For 8 point defects in crystals that contain indium we compute the substitution energy, distance to the site's neighbours and change in volume per atom with rVV10 in the unnamed code. The table gives the values.

```json
[
  {"crystal": "InSe", "crystal structure": "P-6m2", "defect": "Mo-doped, cell of 32 atoms", "substitution energy (eV)": 2.6, "mean distance to neighbours (Å)": 2.561, "change in volume (%)": -0.28},
  {"crystal": "GaIn3Se3S", "crystal structure": "P3m1", "defect": "Si-doped, cell of 32 atoms", "substitution energy (eV)": 1.5, "mean distance to neighbours (Å)": 2.486, "change in volume (%)": 0.05},
  {"crystal": "In2Te3", "crystal structure": "R-3m", "defect": "Re-doped, cell of 35 atoms", "substitution energy (eV)": 1.5, "mean distance to neighbours (Å)": 2.740, "change in volume (%)": -0.24},
  {"crystal": "ScInTe3", "crystal structure": "Cmc2_1", "defect": "As-doped, cell of 30 atoms", "substitution energy (eV)": 1.2, "mean distance to neighbours (Å)": 2.665, "change in volume (%)": -1.60},
  {"crystal": "In2SeS", "crystal structure": "R3m", "defect": "P-doped, cell of 32 atoms", "substitution energy (eV)": 1.7, "mean distance to neighbours (Å)": 2.553, "change in volume (%)": -0.06},
  {"crystal": "Zn2In2S5", "crystal structure": "R3m", "defect": "P-doped, cell of 36 atoms", "substitution energy (eV)": 2.1, "mean distance to neighbours (Å)": 2.282, "change in volume (%)": 0.08},
  {"crystal": "In3Te4", "crystal structure": "R-3m", "defect": "Al-doped, cell of 28 atoms", "substitution energy (eV)": 0.0, "mean distance to neighbours (Å)": 2.928, "change in volume (%)": -1.06},
  {"crystal": "Ga3InSe4", "crystal structure": "P3m1", "defect": "Sn-doped, cell of 32 atoms", "substitution energy (eV)": 0.9, "mean distance to neighbours (Å)": 2.735, "change in volume (%)": 0.81}
]
```

Al-doped In3Te4 gives the largest distance to the site's neighbours, 2.928 Å. At the other end, P-doped Zn2In2S5 gives 2.282 Å. The table shows a tendency for the distance to the site's neighbours to decrease as the substitution energy increases. A case that does not fit is the comparison of Mo-doped InSe (substitution energy 2.6 eV, distance to the site's neighbours 2.561 Å) with Si-doped GaIn3Se3S (substitution energy 1.5 eV, distance to the site's neighbours 2.486 Å), where the higher substitution energy is accompanied by a larger distance to the site's neighbours. The mean distance to the site's neighbours is 2.440 Å among the 3 crystals that contain sulfur and 2.726 Å among the others.

We treat all defects as neutral and compute their energies for atoms exchanged with the pure elements.